**Calculated surface energy and mean nearest-neighbour distance of films that contain tin**

Here are 18 films that contain tin, each with its surface energy and mean nearest-neighbour distance as calculated using PET-MAD-S 1.6 in UPET.

| crystal | crystal structure | film | surface energy (J/m²) | mean nearest-neighbour distance (Å) |
|---|---|---|---|---|
| SnSiO4(110) | I4_1/amd | 7.0 Å | 1.27 | 1.72 |
| CdSnO3(001) | Pnma | 11.1 Å | 1.38 | 2.09 |
| CdSnAsP(11-20) | R3m | 6.4 Å | 0.64 | 2.50 |
| SnS2(001) | Fd-3m | 10.6 Å | 0.42 | 2.52 |
| SiSn2Pb(010) | P2_1/m | 8.9 Å | 0.71 | 2.65 |
| CuAgPdSn(100) | Pmn2_1 | 4.5 Å | 0.93 | 2.66 |
| CuAu3Sn4(100) | C2/m | 10.8 Å | 0.89 | 2.66 |
| RuSn2(100) | I4/mcm | 9.5 Å | 1.12 | 2.67 |
| AuPdSn2(11-20) | P-3m1 | 6.2 Å | 0.88 | 2.71 |
| Mg6SiGeSn(100) | Imm2 | 9.2 Å | 0.82 | 2.72 |
| CdSn4Se5(100) | I4/m | 18.6 Å | 0.26 | 2.75 |
| SnPb4Se5(11-20) | R-3m | 4.4 Å | 0.21 | 2.80 |
| AuPtSn8(010) | C222 | 17.6 Å | 0.40 | 2.80 |
| AuSn2Pb2(100) | Aea2 | 10.4 Å | 0.43 | 2.81 |
| LuAuSn(110) | half-Heusler | 11.6 Å | 1.37 | 2.82 |
| Y2AlGe2Sn(100) | C2/m | 15.6 Å | 1.28 | 2.82 |
| ZrTiSn2(100) | Pmn2_1 | 8.5 Å | 1.24 | 2.84 |
| In2Sn(010) | C2/m | 8.4 Å | 0.40 | 3.20 |

Knowing the mean nearest-neighbour distance of a crystal in this table tells one little about its surface energy. A similar mean nearest-neighbour distance need not mean a similar surface energy. AuSn2Pb2(100) and ZrTiSn2(100) are all but level on mean nearest-neighbour distance, at 2.81 Å and 2.84 Å, but their surface energy comes to 0.43 J/m² and 1.24 J/m² respectively.